Here we collect net spin moment per atom and volume per atom of 7 crystals that contain manganese, each value calculated with PBE+U using VASP.

| crystal | structure | net moment per atom (μB) | volume per atom (Å³) |
|---|---|---|---|
| NaYMnO4 | Pbcm | 0.43 | 12.22 |
| V2MnAg2F14 | C2/m | 0.37 | 13.97 |
| Sr3MnSi2O8 | C2/c | 0.36 | 13.68 |
| Ca3Nb2MnO9 | P-3m1 | 0.33 | 13.63 |
| MnSnBiO5 | C2/m | 0.25 | 15.33 |
| K3Mn2FeO6 | P-1 | 0.00 | 16.59 |
| BaMn2Bi2O8 | R-3 | 0.00 | 18.16 |

We see a general tendency for a larger net spin moment per atom to go with a smaller volume per atom. Not every pair follows the pattern. For V2MnAg2F14 and Ca3Nb2MnO9, the net spin moments per atom are 0.37 μB and 0.33 μB, so V2MnAg2F14 has the larger net spin moment per atom, yet the volumes per atom are 13.97 Å³ and 13.63 Å³, and the volume per atom of V2MnAg2F14 is the larger one.